**Calculated effective hole mass and band gap of crystals that contain chlorine**

The table below lists the effective hole mass and band gap of 6 crystals that contain chlorine, which we calculate with r2SCAN in VASP. The crystal structures used here are relaxed beforehand with PBEsol. Unlike the other values, the mean atomic mass follows directly from the formula.

\begin{tabular}{lrrrr}
\hline
crystal & structure & hole mass (mₑ) & band gap (eV) & mean atomic mass (u) \\
\hline
NaLiCl2 & P4/mmm & 1.23 & 6.50 & 25.21 \\
KInBrCl & P4mm & 1.14 & 2.97 & 67.32 \\
CaH2CS3Cl & C2/m & 1.11 & 0.62 & 23.22 \\
K3Sb2Cl9 & P321 & 0.76 & 2.63 & 48.56 \\
In2AuCl3 & P-3m1 & 0.59 & 1.33 & 88.83 \\
In2BrCl & Amm2 & 0.27 & 0.92 & 86.25 \\
\hline
\end{tabular}

At the top of the range for band gap stands NaLiCl2 with 6.50 eV. At the bottom stands CaH2CS3Cl with 0.62 eV. Crystals with a larger effective hole mass mostly have a larger band gap as well. Compare CaH2CS3Cl with In2AuCl3: CaH2CS3Cl has the larger effective hole mass, 1.11 mₑ against 0.59 mₑ, while its band gap of 0.62 eV is smaller than the 1.33 eV of In2AuCl3.